The table lists gap between filled and empty levels, outward shift of the neighbours and defect formation energy for 16 oxygen vacancies, calculated with r2SCAN in the unnamed plane-wave code.

```
crystal,crystal structure,defect,gap between filled and empty levels (eV),mean outward shift of neighbours (Å),defect formation energy (eV)
La2O3,C2/m,"O vacancy (4-fold site), −2.4% biaxial strain in the (10-10) plane, cell of 29 atoms",0.379,-0.012,6.860
Mg2Al3InO8,Cm,"O vacancy (site 7 of 8), cell of 55 atoms",2.455,-0.038,6.830
Ba2LaTaO6,R-3,"O vacancy, cell of 39 atoms",0.655,0.031,6.788
Sc2AlGaO6,Cm,"O vacancy (next to 2 Al and 1 Sc), cell of 29 atoms",1.516,0.159,6.244
Ca3SiO5,R3m,"O vacancy (site 5 of 9), cell of 26 atoms",2.979,-0.161,6.122
AlGaO3,R-3,"O vacancy, cell of 39 atoms",3.791,-0.070,5.854
Nb2CO,Imm2,"O vacancy, cell of 35 atoms",0.000,0.006,5.816
MgGa2O4,Imma,"O vacancy (next to 3 Ga and 1 Mg), cell of 27 atoms",1.869,-0.030,5.414
ScNbPb2O6,Amm2,"O vacancy (next to 2 Sc), cell of 29 atoms",1.255,0.122,5.193
ZnO,rock salt,"O vacancy, cell of 53 atoms",1.146,-0.067,4.641
HfGeO4,I4_1/a,"O vacancy, cell of 23 atoms",3.322,-0.310,4.428
MgZn2O3,I-4m2,"O vacancy (next to 4 Zn), −2.4% biaxial strain in the (001) plane, cell of 29 atoms",2.763,-0.223,4.032
MnHO2,P2_1/c,"O vacancy (3-fold site), cell of 31 atoms",0.889,0.570,3.854
Os3Sn15O14,Cm,"O vacancy (site 6 of 10), cell of 31 atoms",1.719,-0.029,3.810
K2Ge2Pb2O7,P-3,"O vacancy (2-fold site), cell of 25 atoms",3.354,-0.462,3.718
WO3,P4/nmm,"O vacancy (next to 2 W), cell of 31 atoms",0.000,0.211,0.967
```

Crystals with a larger gap between filled and empty levels tend to have a smaller outward shift of the neighbours, though not in every case. A departure from this pattern is seen for the O vacancy in Sc2AlGaO6 and the O vacancy in La2O3. Their gaps between filled and empty levels are 1.516 eV and 0.379 eV, so the O vacancy in Sc2AlGaO6 has the larger gap between filled and empty levels, but the outward shifts of the neighbours are 0.159 Å and -0.012 Å, so the outward shift of the neighbours of the O vacancy in Sc2AlGaO6 is larger. Likewise, the O vacancy in MnHO2 has the larger gap between filled and empty levels when set against the O vacancy in Nb2CO, at 0.889 eV versus 0.000 eV, while its outward shift of the neighbours, at 0.570 Å, is larger than the 0.006 Å of the O vacancy in Nb2CO. All defects considered here are neutral. Their energies refer to atoms exchanged with the pure elements.